### Sheets that contain selenium: layer spacing, energy above the bulk and mean nearest-neighbour distance

The values of layer spacing, energy above the bulk and mean nearest-neighbour distance in the table come from PBE+D3(BJ) calculations in VASP 6.6.1 on 12 sheets that contain selenium.

```
crystal         form  layer spacing (Å)  energy above the bulk (J/m²)  mean nearest-neighbour distance (Å)
CoSe        4 layers               5.31                         0.729                                2.304
Ni2TeSe     3 layers               6.22                         0.806                                2.368
SiSeS       4 layers               5.89                         0.403                                2.371
W3MoSe2S6   2 layers               6.15                         0.584                                2.425
ReSeS       5 layers               6.36                         0.674                                2.439
ZrTiSe2S2   2 layers               5.83                         0.503                                2.497
ZnSnSe2     3 layers               7.84                         0.425                                2.566
GeSe2       4 layers               5.98                         0.392                                2.573
Cu2Sb2Se5   2 layers              15.09                         0.459                                2.660
In6Te2Se3S  2 layers               8.51                         0.309                                2.666
ScGeSbSe4   2 layers              12.79                         0.410                                2.673
HfSn2Se6    2 layers               6.09                         0.374                                2.701
```

A larger mean nearest-neighbour distance tends to go with a lower energy above the bulk in this set. One exception involves ZrTiSe2S2 and SiSeS. The mean nearest-neighbour distance of ZrTiSe2S2 is larger (2.497 Å against 2.371 Å), but its energy above the bulk is higher (0.503 J/m² against 0.403 J/m²). A similar exception appears for ScGeSbSe4 and GeSe2: the mean nearest-neighbour distance of ScGeSbSe4 is larger than that of GeSe2 (2.673 Å against 2.573 Å), but the energy above the bulk of ScGeSbSe4 is higher (0.410 J/m² against 0.392 J/m²).